## Calculated mean nearest-neighbour distance, formation energy and density of crystals that contain oxygen

For 7 crystals that contain oxygen, the mean nearest-neighbour distance, formation energy and density were calculated with MACE-MPA-0, using MACE 0.3.16. The values are given in the table below. It should be noted that the mean atomic mass is taken from the formula rather than from the calculations.

```
crystal               mean nearest-neighbour distance (Å)  formation energy (eV/atom)  density (g/cm³)  mean atomic mass (u)
Ba4Zr2HfTiO12 (I4mm)                                 2.22                      -3.368             6.48                 57.51
CaLa2SnO6 (R-3)                                      2.17                      -2.989             5.92                 53.26
SrZrTiPbO6 (Pmm2)                                    2.07                      -2.926             6.27                 52.99
YHO2 (Pnma)                                          1.51                      -2.784             4.10                 30.48
Ba3TiSn2O9 (P4/mmm)                                  2.21                      -2.615             6.60                 56.08
Si2GeSnO8 (R3m)                                      1.65                      -2.204             2.48                 31.29
Ca4Se3O (Pm-3m)                                      2.88                      -2.048             3.59                 51.65
```

- Crystals with a higher density mostly have a higher mean atomic mass as well.
- SrZrTiPbO6 and CaLa2SnO6 run against this tendency. Although SrZrTiPbO6 has the higher density (6.27 g/cm³, compared with 5.92 g/cm³ for CaLa2SnO6), its mean atomic mass of 52.99 u is lower than the 53.26 u of CaLa2SnO6.
- Despite its heavier atoms, CaLa2SnO6 is less dense than SrZrTiPbO6. Each atom of CaLa2SnO6 occupies more room (14.93 Å³ against 14.04 Å³), and because density equals mean atomic mass over volume per atom, this accounts for the difference.
- The mean density is 6.45 g/cm³ among the 3 crystals that contain titanium and 4.02 g/cm³ among those that do not.
- The lowest density is obtained for Si2GeSnO8, with 2.48 g/cm³, and the highest for Ba3TiSn2O9, with 6.60 g/cm³.